SIESTA calculations with revPBE gave the volume per atom, density of states near the Fermi level, density and band gap of the 15 crystals that contain oxygen in the table.

| crystal | volume per atom (Å³) | DOS within 0.2 eV of the Fermi level (states/eV per atom) | density (g/cm³) | band gap (eV) |
|---|---|---|---|---|
| SrNbO3 (cubic perovskite) | 13.68 | 0.3 | 5.55 | 0.00 |
| SrTaZnO4 (I4mm) | 14.68 | 0.3 | 6.43 | 0.00 |
| TaWO4 (Cmmm) | 11.75 | 0.5 | 10.10 | 0.00 |
| IrO2 (rutile) | 10.97 | 0.5 | 11.32 | 0.00 |
| NbO2 (rutile) | 12.14 | 0.5 | 5.69 | 0.00 |
| SrCoSO (Pmmm) | 18.86 | 0.7 | 4.28 | 0.00 |
| HfTaPb2O6 (P4/mmm) | 14.25 | 0.3 | 10.14 | 0.00 |
| TiAlBi2O6 (P4/mmm) | 12.03 | 0.3 | 8.13 | 0.00 |
| Ba2ZrNbO6 (P4/mmm) | 14.87 | 0.2 | 6.20 | 0.00 |
| SrNiSO (Pmmm) | 18.94 | 0.7 | 4.26 | 0.00 |
| SrZnOsO4 (I4mm) | 13.55 | 0.4 | 7.13 | 0.00 |
| LaYTi2O6 (Fm-3m) | 12.30 | 0.4 | 5.66 | 0.00 |
| CrWO6 (P4/mmm) | 13.19 | 0.4 | 5.22 | 0.00 |
| AlRuBi2O6 (P4/mmm) | 12.10 | 0.3 | 8.81 | 0.00 |
| TaVO4 (Cmmm) | 11.43 | 0.5 | 7.16 | 0.00 |

Of all entries, SrNiSO reaches the largest volume per atom, 18.94 Å³, while IrO2 has the smallest volume per atom, 10.97 Å³. Crystals with a larger volume per atom tend to have a lower density. Not every pair fits. Although the volume per atom of HfTaPb2O6 is larger than that of NbO2 (14.25 Å³, 12.14 Å³), its density, 10.14 g/cm³, is higher than the 5.69 g/cm³ of NbO2. HfTaPb2O6 has the larger volume per atom but is still the denser of the two, because its mean atomic mass is higher: 87 u against 42 u for NbO2. If the table is split, the 5 crystals that contain strontium come to a mean volume per atom of 15.94 Å³, the rest to 12.50 Å³.